The table lists 14 crystals of two elements with their Drude plasma energy and product of resistivity and mean free path. I calculated all values with r2SCAN+D3(BJ) in the unnamed code.

```json
[
  {"crystal": "TaNb (Cmmm)", "Drude plasma energy (eV)": 8.83, "resistivity × mean free path (×10⁻¹⁶ Ω m²)": 4.2},
  {"crystal": "AgAu3 (I4/mmm)", "Drude plasma energy (eV)": 8.39, "resistivity × mean free path (×10⁻¹⁶ Ω m²)": 9.5},
  {"crystal": "NbMo (Cmmm)", "Drude plasma energy (eV)": 8.32, "resistivity × mean free path (×10⁻¹⁶ Ω m²)": 6.4},
  {"crystal": "NbW (Cmmm)", "Drude plasma energy (eV)": 8.18, "resistivity × mean free path (×10⁻¹⁶ Ω m²)": 6.8},
  {"crystal": "ScP2 (P6/mmm)", "Drude plasma energy (eV)": 7.92, "resistivity × mean free path (×10⁻¹⁶ Ω m²)": 7.7},
  {"crystal": "ScC2 (P6/mmm)", "Drude plasma energy (eV)": 7.35, "resistivity × mean free path (×10⁻¹⁶ Ω m²)": 7.1},
  {"crystal": "ScB2 (P6/mmm)", "Drude plasma energy (eV)": 5.61, "resistivity × mean free path (×10⁻¹⁶ Ω m²)": 10.5},
  {"crystal": "AgPd3 (I4/mmm)", "Drude plasma energy (eV)": 4.97, "resistivity × mean free path (×10⁻¹⁶ Ω m²)": 8.2},
  {"crystal": "V2In (I4/mmm)", "Drude plasma energy (eV)": 4.24, "resistivity × mean free path (×10⁻¹⁶ Ω m²)": 12.0},
  {"crystal": "V2Al (I4/mmm)", "Drude plasma energy (eV)": 4.17, "resistivity × mean free path (×10⁻¹⁶ Ω m²)": 10.5},
  {"crystal": "V2Ga (I4/mmm)", "Drude plasma energy (eV)": 4.07, "resistivity × mean free path (×10⁻¹⁶ Ω m²)": 10.1},
  {"crystal": "V2Sn (I4/mmm)", "Drude plasma energy (eV)": 3.94, "resistivity × mean free path (×10⁻¹⁶ Ω m²)": 12.7},
  {"crystal": "IrO2 (rutile)", "Drude plasma energy (eV)": 3.93, "resistivity × mean free path (×10⁻¹⁶ Ω m²)": 12.0},
  {"crystal": "RuO2 (rutile)", "Drude plasma energy (eV)": 3.47, "resistivity × mean free path (×10⁻¹⁶ Ω m²)": 13.9}
]
```

For product of resistivity and mean free path, the range runs from 4.2 ×10⁻¹⁶ Ω m² for TaNb up to 13.9 ×10⁻¹⁶ Ω m² for RuO2. Where the product of resistivity and mean free path is larger, the Drude plasma energy is usually lower. Compare AgAu3 with ScC2: AgAu3 has the larger product of resistivity and mean free path (9.5 ×10⁻¹⁶ Ω m² versus 7.1 ×10⁻¹⁶ Ω m²), but a Drude plasma energy (8.39 eV) that is higher than that of ScC2 (7.35 eV). The crystals that contain niobium, 3 in number, average 5.8 ×10⁻¹⁶ Ω m² in product of resistivity and mean free path, while the rest average 10.4 ×10⁻¹⁶ Ω m².